## Exercise on films that contain oxygen: electron affinity, ionisation energy, band gap and surface energy

We start from 11 films that contain oxygen. For each of them the table gives the electron affinity, ionisation energy, band gap and surface energy, calculated at the PBEsol+D3(BJ) level with SIESTA 5.4.2.

```
crystal        crystal structure    film  electron affinity (eV)  ionisation energy (eV)  band gap (eV)  surface energy (J/m²)
ZnO(001)               rock salt   6.4 Å                     3.8                   4.816           1.06                   1.47
In2O3(0001)                 R-3c   7.2 Å                     5.5                   7.256           1.73                   1.51
LaOF(0001)                  R-3m  13.4 Å                     1.5                   5.623           4.09                   1.31
ZnCdO2(100)               Pmn2_1   5.1 Å                     4.6                   5.595           1.03                   1.44
MgO(110)               rock salt   7.5 Å                     2.4                   4.332           1.90                   3.06
CaSO4(110)                 F-43m   6.0 Å                     2.1                   7.470           5.40                   0.19
KClO3(010)                P2_1/m   8.4 Å                     2.1                   6.671           4.58                   0.41
Si3GeO8(010)                Cmmm   9.1 Å                     5.6                   7.539           1.90                   1.90
LuOF(0001)                  R-3m  18.6 Å                     1.8                   6.490           4.67                   1.58
MgZnO2(11-20)               P3m1   8.2 Å                     3.4                   5.628           2.24                   1.77
Mg4ZnO5(001)                Immm  14.8 Å                     2.4                   4.298           1.86                   3.06
```

In most cases, the crystal with the larger electron affinity has the smaller band gap. Si3GeO8(010) and ZnO(001) go against this. The electron affinity is larger for Si3GeO8(010) (5.6 eV) than for ZnO(001) (3.8 eV), whereas the band gap of Si3GeO8(010), 1.90 eV, is larger than that of ZnO(001), 1.06 eV. The electron affinity ranges from 1.5 eV for LaOF(0001) to 5.6 eV for Si3GeO8(010).